Computed longitudinal speed of sound, Debye temperature and minimum optical phonon frequency for a set of crystals of three elements

Listed below are the longitudinal speed of sound, Debye temperature and minimum optical phonon frequency of 13 crystals of three elements, each of them calculated at the PET-MAD-S 1.6 level with UPET.

```
crystal,structure,longitudinal speed of sound (km/s),elastic Debye temperature (K),min. optical phonon at Γ (cm⁻¹)
HfVSi2,Pmmm,5.3,370,-140.31
HfWSe4,Pc,4.1,246,47.63
NbAlC,R3m,7.0,555,266.28
ZnCdTe2,P3m1,3.3,166,32.43
Ga5In3P8,P3m1,5.4,360,31.52
Y2ClF,R3m,4.7,294,72.21
VWN,P4/nmm,5.8,455,76.86
Pb3SeS2,C2/m,3.4,201,22.87
Mg3GaC,Pm-3m,6.3,455,126.26
Zr2Ta3C5,I4/mmm,6.3,541,77.12
GeSnPb2,Pmm2,3.0,156,21.66
LaAg3B2,P6/mmm,4.4,294,88.26
V2PC,P4/mmm,8.3,651,-187.29
```

Within this set, V2PC has the highest Debye temperature, at 651 K, whereas GeSnPb2 has the lowest Debye temperature, at 156 K. On the whole, crystals with a higher longitudinal speed of sound also tend to have a higher Debye temperature, although the tendency is not without exceptions. The comparison between Ga5In3P8 and HfVSi2 does not fit this picture. The longitudinal speed of sound of Ga5In3P8 is 5.4 km/s, higher than the 5.3 km/s of HfVSi2, but the Debye temperature of Ga5In3P8 is lower, at 360 K compared with 370 K. For the 4 crystals that contain carbon, the Debye temperature averages 550 K, whereas for the remaining crystals it averages 282 K.

The phonon frequencies listed in the table follow the usual convention, by which an imaginary frequency is given as a negative number, and the presence of such a mode means that the structure is unstable in this form.